Crystals that contain cadmium: band gap, basal-plane lattice thermal conductivity at 300 K and minimum optical phonon frequency

This brief collects calculated values of band gap, basal-plane lattice thermal conductivity at 300 K and minimum optical phonon frequency for 9 crystals that contain cadmium. All calculations were done with r2SCAN in the unnamed plane-wave code.

| crystal | structure | band gap (eV) | basal-plane lattice thermal conductivity at 300 K (W/(m K)) | min. optical phonon at Γ (cm⁻¹) |
|---|---|---|---|---|
| GaIn3Cd2O8 | R-3m | 1.61 | 13 | 89.7 |
| Mg2ZnCdS4 | P3m1 | 2.54 | 12 | 40.8 |
| ZnCd2S3 | P3m1 | 1.69 | 8 | 37.4 |
| ZnCd5S6 | P3m1 | 1.60 | 8 | 25.9 |
| Mg2Cd2TeS3 | R3m | 0.78 | 6 | 26.2 |
| MgCdSe2 | I-42d | 2.12 | 6 | 53.6 |
| Zn2CdHgTe4 | R3m | 0.65 | 2 | 20.9 |
| Cd4HgTe3Se2 | R3m | 0.34 | 2 | 17.7 |
| Cd2Hg2Te3Se | P3m1 | 0.00 | 1 | 19.1 |

- Of all entries, Cd2Hg2Te3Se shows the smallest band gap, 0.00 eV, while Mg2ZnCdS4 shows the largest, 2.54 eV.
- As a rule, the minimum optical phonon frequency is higher where the band gap is larger, though the trend is not strict.
- For Mg2ZnCdS4 and GaIn3Cd2O8, the relation is reversed. The band gap of Mg2ZnCdS4 is larger (2.54 eV against 1.61 eV), but its minimum optical phonon frequency is lower (40.8 cm⁻¹ against 89.7 cm⁻¹).
- Taking only the 4 crystals that contain tellurium, the band gap averages 0.44 eV. The remaining crystals average 1.91 eV.

The calculations do not settle whether these crystals can all be made, and some are purely hypothetical.